# Crystals of three elements compared by maximum atomic spin moment and degree of spin polarisation near the Fermi level

Each row is one of 7 crystals of three elements. The columns give maximum atomic spin moment and degree of spin polarisation near the Fermi level. Every value was calculated with PBE, using CP2K 2026.2.

```json
[
  {"crystal": "Ti2NbO6 (C222)", "max. spin moment of an atom (μB)": 0.39, "degree of spin polarisation (%)": 72.78},
  {"crystal": "TiVO4 (Cmmm)", "max. spin moment of an atom (μB)": 1.09, "degree of spin polarisation (%)": 99.95},
  {"crystal": "CrWSb2 (P-6m2)", "max. spin moment of an atom (μB)": 3.43, "degree of spin polarisation (%)": 20.59},
  {"crystal": "Fe2SbP (P-6m2)", "max. spin moment of an atom (μB)": 1.27, "degree of spin polarisation (%)": 41.06},
  {"crystal": "CrGa8W (C2/m)", "max. spin moment of an atom (μB)": 2.79, "degree of spin polarisation (%)": 2.30},
  {"crystal": "FeBC (P6_3mc)", "max. spin moment of an atom (μB)": 2.66, "degree of spin polarisation (%)": 25.80},
  {"crystal": "Ga2NiSe4 (I-42m)", "max. spin moment of an atom (μB)": 1.13, "degree of spin polarisation (%)": 74.50}
]
```

For degree of spin polarisation near the Fermi level, TiVO4 leads with 99.95 %. CrGa8W comes last with 2.30 %. Sorting by maximum atomic spin moment roughly reverses the order by degree of spin polarisation near the Fermi level. The crystals with a larger maximum atomic spin moment mostly show a lower degree of spin polarisation near the Fermi level. The trend fails for TiVO4 and Ti2NbO6. By maximum atomic spin moment, TiVO4 is ahead: 1.09 μB against 0.39 μB. By degree of spin polarisation near the Fermi level, the result is higher for TiVO4: 99.95 % against 72.78 %.